The change in volume per atom and distance to the site's neighbours given here for 10 point defects in crystals that contain tungsten were obtained by calculation, using r2SCAN+D3(BJ) as implemented in the unnamed code.

<table>
<tr><th>crystal</th><th>crystal structure</th><th>defect</th><th>change in volume (%)</th><th>mean distance to neighbours (Å)</th></tr>
<tr><td>Hf3W3Sb2</td><td>R32</td><td>12.5% Ge</td><td>-0.79</td><td>2.8935</td></tr>
<tr><td>TaWSe2S2</td><td>P3m1</td><td>25% As</td><td>-1.30</td><td>2.7727</td></tr>
<tr><td>WMoTe2Se2</td><td>P3m1</td><td>Sc-doped, cell of 24 atoms</td><td>2.36</td><td>2.7243</td></tr>
<tr><td>W2SeS3</td><td>P-3m1</td><td>16.7% As</td><td>0.84</td><td>2.6007</td></tr>
<tr><td>WSe2</td><td>P6_3/mmc</td><td>12.5% Rh</td><td>0.51</td><td>2.5575</td></tr>
<tr><td>Hf3WSe8</td><td>Pmm2</td><td>S-doped, cell of 24 atoms</td><td>-0.60</td><td>2.5371</td></tr>
<tr><td>WMoS4</td><td>Cm</td><td>Se-doped, cell of 36 atoms</td><td>0.69</td><td>2.5236</td></tr>
<tr><td>W3MoS8</td><td>P-6m2</td><td>Sc-doped, cell of 48 atoms</td><td>0.86</td><td>2.4771</td></tr>
<tr><td>WMoSe2S2</td><td>P3m1</td><td>P-doped, cell of 48 atoms</td><td>-0.69</td><td>2.4113</td></tr>
<tr><td>MgWO4</td><td>P2/c</td><td>25% Cu</td><td>-0.20</td><td>2.0737</td></tr>
</table>

There is no clear connection between the change in volume per atom and the distance to the site's neighbours among these crystals. The change in volume per atom ranges from -1.30 % for TaWSe2S2 with 25% As to 2.36 % for Sc-doped WMoTe2Se2.